For 8 crystals of space group P2_1/c, the band gap and shear modulus were calculated with PBE using VASP, and the results are collected below.

| crystal | band gap (eV) | shear modulus (GPa) |
|---|---|---|
| HgSb4 | 0.227 | 9 |
| SrMgTe4 | 1.366 | 12 |
| TaPO | 0.000 | 36 |
| Mg3N2O8 | 5.104 | 42 |
| Y2ZrCdO6 | 2.026 | 46 |
| RuAs4 | 0.000 | 66 |
| HfGeO4 | 2.393 | 107 |
| WMoC | 0.000 | 162 |

Splitting the table helps here: 4 crystals contain oxygen, with a mean band gap of 2.381 eV, against 0.398 eV for the others. No clear link between the band gap and the shear modulus shows up in these results.